**Results for crystals of space group P-6m2: basal-plane phonon-limited resistivity at 300 K, electron mean free path at 300 K and mean nearest-neighbour distance**

Below are calculated basal-plane phonon-limited resistivity at 300 K, electron mean free path at 300 K and mean nearest-neighbour distance for 19 crystals of space group P-6m2. The values come from r2SCAN calculations run in the unnamed code.

| crystal | basal-plane phonon-limited resistivity at 300 K (μΩ cm) | electron mean free path at 300 K (nm) | mean nearest-neighbour distance (Å) |
|---|---|---|---|
| Zr5C2N3 | 84 | 3 | 2.33 |
| WMoC2 | 10 | 23 | 2.20 |
| Nb4MoC2N3 | 22 | 7 | 2.22 |
| VMoN2 | 12 | 7 | 2.10 |
| Cu2SnSb | 9 | 11 | 2.62 |
| TiTa3N4 | 40 | 3 | 2.20 |
| Nb4VC2N3 | 35 | 4 | 2.19 |
| InNi6Sn | 24 | 13 | 2.53 |
| V2W3N5 | 22 | 4 | 2.13 |
| Zn3Pt | 10 | 11 | 2.65 |
| Zr4AlSiN2 | 30 | 5 | 2.43 |
| HfNb5N6 | 27 | 11 | 2.21 |
| Nb5C2N3 | 16 | 6 | 2.23 |
| Nb4AlSiN2 | 62 | 3 | 2.34 |
| AlMoC2 | 10 | 15 | 2.01 |
| ZrWC2 | 34 | 13 | 2.22 |
| BaAlGa | 57 | 4 | 2.94 |
| CuRu5 | 10 | 6 | 2.61 |
| TiTaAlC | 17 | 10 | 2.32 |

BaAlGa has the largest mean nearest-neighbour distance in the table (2.94 Å), and AlMoC2 has the smallest mean nearest-neighbour distance (2.01 Å). There is no clear relation between electron mean free path at 300 K and mean nearest-neighbour distance in this table.

Synthesisability is outside the scope of these calculations, and some entries are hypothetical.